Crystals of four elements compared by minimum direct gaps

Using VASP with G0W0@PBEsol, we calculated the minimum direct gaps of 19 crystals of four elements. Here are the numbers. We took structures that had already been relaxed with PBEsol. We list the mean atomic mass for reference. It is taken from the formula rather than computed.

| crystal | structure | minimum direct gap (eV) | mean atomic mass (u) |
|---|---|---|---|
| AlGaB2N4 | Cm | 5.5 | 21.8 |
| SrLiAlF6 | P312 | 11.6 | 26.2 |
| YScAl2O6 | P-3m1 | 6.2 | 28.4 |
| Al2GaInO6 | R3 | 5.4 | 33.5 |
| Al3Ga2InN6 | Cm | 3.7 | 34.9 |
| Al2GaAsP2 | I-4m2 | 2.4 | 43.4 |
| ScGaInN3 | P3m1 | 2.6 | 45.3 |
| GaInCu2O4 | P-3m1 | 2.3 | 47.0 |
| CsHClF | Ima2 | 8.2 | 47.1 |
| LaTiAgO4 | I4mm | 3.7 | 51.2 |
| YScTa2O8 | P2 | 6.1 | 52.0 |
| K2TaBiO6 | Fm-3m | 1.9 | 56.4 |
| Cs2InAgF6 | Fm-3m | 4.7 | 60.2 |
| BaSrHf2O6 | R3m | 5.3 | 67.8 |
| InBSbP | P3m1 | 1.0 | 69.6 |
| AlGa2InSb4 | Pm | 0.8 | 96.0 |
| Ti2Pt2SiGe | P-4m2 | 1.3 | 97.8 |
| Cs2Ge2I3Br3 | Cm | 0.9 | 103.1 |
| Hf4CoIr3Sb4 | P-43m | 1.8 | 153.0 |

The minimum direct gap is largest for SrLiAlF6 (11.6 eV) and smallest for AlGa2InSb4 (0.8 eV). Crystals with a larger minimum direct gap tend to have a lower mean atomic mass, though not in every case. The trend does not hold for BaSrHf2O6 and GaInCu2O4. The minimum direct gap is 5.3 eV for BaSrHf2O6 and 2.3 eV for GaInCu2O4, while the mean atomic mass is 67.8 u for BaSrHf2O6, which is higher than the 47.0 u of GaInCu2O4. Among the 3 crystals that contain fluorine, the mean minimum direct gap comes to 8.2 eV. The other crystals reach a mean of 3.2 eV.